Listed below are 9 crystals of space group R3 with their elastic constant C13, Debye temperature and lattice parameter a, as obtained from PBE calculations in CP2K.

| crystal | C13 (GPa) | elastic Debye temperature (K) | a (Å) |
|---|---|---|---|
| Co3IrSi4 | 154 | 493.7 | 6.40 |
| GaIn2BiO6 | 79 | 363.6 | 5.61 |
| NaLiTaNbO6 | 42 | 442.7 | 5.33 |
| Zn2GePbO6 | 88 | 433.6 | 5.32 |
| NaLiTa2O6 | 62 | 477.8 | 5.31 |
| AlGaIn2O6 | 105 | 520.8 | 5.29 |
| Mg2ZrGeO6 | 65 | 596.9 | 5.25 |
| Mg2HfGeO6 | 71 | 543.0 | 5.21 |
| TiZn2GeO6 | 97 | 587.1 | 5.13 |

The table shows a tendency for the lattice parameter a to be smaller in crystals whose Debye temperature is higher. An exception is Co3IrSi4: its Debye temperature is higher than that of Zn2GePbO6 (493.7 K against 433.6 K), but its lattice parameter a is larger (6.40 Å against 5.32 Å). The Debye temperature is highest for Mg2ZrGeO6 (596.9 K) and lowest for GaIn2BiO6 (363.6 K).